**Ionisation energy, minimum direct gap and electron affinity for a set of films with (0001) faces**

This table covers 17 films with (0001) faces. For each, it gives the ionisation energy, minimum direct gap and electron affinity, calculated with HSE06 in VASP. Structural relaxation was done separately, with PBEsol.

```
crystal           crystal structure                               film  ionisation energy (eV)  minimum direct gap (eV)  electron affinity (eV)
Na3Sb(0001)                P6_3/mmc                             18.9 Å                    3.18                    1.116                   2.069
Li3Bi(0001)                P6_3/mmc                              8.5 Å                    3.30                    1.418                   1.883
Ba9GaIn2N9(0001)                  –             8 Å, In at the surface                    3.51                    1.618                   2.092
ScAl3O6(0001)                     –             9 Å, Sc at the surface                    3.88                    2.820                   1.172
Ge(0001)                   P6_3/mmc                    6.6 Å, H-capped                    4.99                    1.459                   3.530
B6As(0001)                     R-3m                              7.9 Å                    6.03                    2.240                   3.815
Ge4Cl(0001)                       –  13 Å, H-capped, Cl at the surface                    6.20                    0.859                   5.340
Sn3N4(0001)                  P6_3/m                              5.2 Å                    6.32                    1.133                   5.375
Ge15As2N18(0001)                  –             8 Å, As at the surface                    6.34                    2.118                   4.294
In2O3(0001)                    R-3c                              4.8 Å                    6.54                    2.644                   3.896
Ge3N4(0001)                       –              8 Å, N at the surface                    6.75                    1.974                   4.774
Al3GaO6(0001)                     –             9 Å, Ga at the surface                    7.54                    5.600                   1.938
TiZnO3(0001)                    R-3                              9.2 Å                    7.56                    4.986                   2.659
Al2O3(0001)                       –             9 Å, Al at the surface                    7.91                    6.493                   1.442
LaCl3(0001)                  P6_3/m                              8.6 Å                    7.95                    5.954                   2.033
Sc2O3(0001)                   P-3m1                              5.5 Å                    8.11                    5.725                   2.444
SnO2(0001)                   P3_121                              8.3 Å                    8.58                    3.398                   5.237
```

The largest minimum direct gap in the table belongs to Al2O3(0001) (6.493 eV). The smallest minimum direct gap belongs to Ge4Cl(0001) (0.859 eV). The minimum direct gap largely follows the ionisation energy. Crystals with a higher ionisation energy mostly show a larger minimum direct gap.

An exception is Ge4Cl(0001). Its ionisation energy of 6.20 eV is higher than the 3.51 eV of Ba9GaIn2N9(0001). Its minimum direct gap of 0.859 eV is smaller than the 1.618 eV of Ba9GaIn2N9(0001). Another exception involves Sn3N4(0001) and ScAl3O6(0001). Sn3N4(0001) has the higher ionisation energy, with 6.32 eV compared with 3.88 eV for ScAl3O6(0001). Even so, its minimum direct gap of 1.133 eV is smaller than the 2.820 eV of ScAl3O6(0001). The 7 crystals that contain oxygen have a mean minimum direct gap of 4.524 eV. The others have a mean of 1.989 eV.